# Crystals of space group Immm compared by bulk modulus and shear modulus

For 14 crystals of space group Immm, the table gives bulk modulus and shear modulus. The values come from SevenNet-l3i5 calculations that I run in SevenNet. The mean atomic mass is taken from the formula, not from the calculations.

```
crystal   bulk modulus (GPa)  mean atomic mass (u)  shear modulus (GPa)
Na2CrO2                   54                    26                27.45
Ti3NbO8                  207                    30                89.79
LaCr2B6                  222                    34               134.07
Sr2CaF6                   74                    37                31.95
YSc2N3                   180                    37               120.63
HfV3O8                   219                    38                87.00
Ti2NbN3                  304                    38               120.36
Mo3PbO8                  109                    52                54.26
Ta3CrO8                  181                    60                62.07
CoPt2Si6                 152                    69                24.66
Hf3WO8                   198                    71                67.19
HfTa3O8                  246                    71                70.08
Y3Sb2As                   65                    98                30.86
BiSbTe3                   40                   143                 8.70
```

Crystals with a higher shear modulus mostly have a higher bulk modulus as well, though not without exception. Against this tendency, YSc2N3 has a higher shear modulus than HfTa3O8 (120.63 GPa against 70.08 GPa) and yet a lower bulk modulus (180 GPa against 246 GPa).

I find the same kind of exception when I compare LaCr2B6 with Ti2NbN3. With 134.07 GPa against 120.36 GPa, LaCr2B6 has the higher shear modulus, and still its bulk modulus is lower: 222 GPa, where Ti2NbN3 gives 304 GPa. The shear modulus is highest for LaCr2B6, at 134.07 GPa, and lowest for BiSbTe3, at 8.70 GPa. Compare YSc2N3 and Ti2NbN3. Their shear modulus is nearly equal, 120.63 GPa against 120.36 GPa, yet the bulk modulus is 180 GPa for the one and 304 GPa for the other.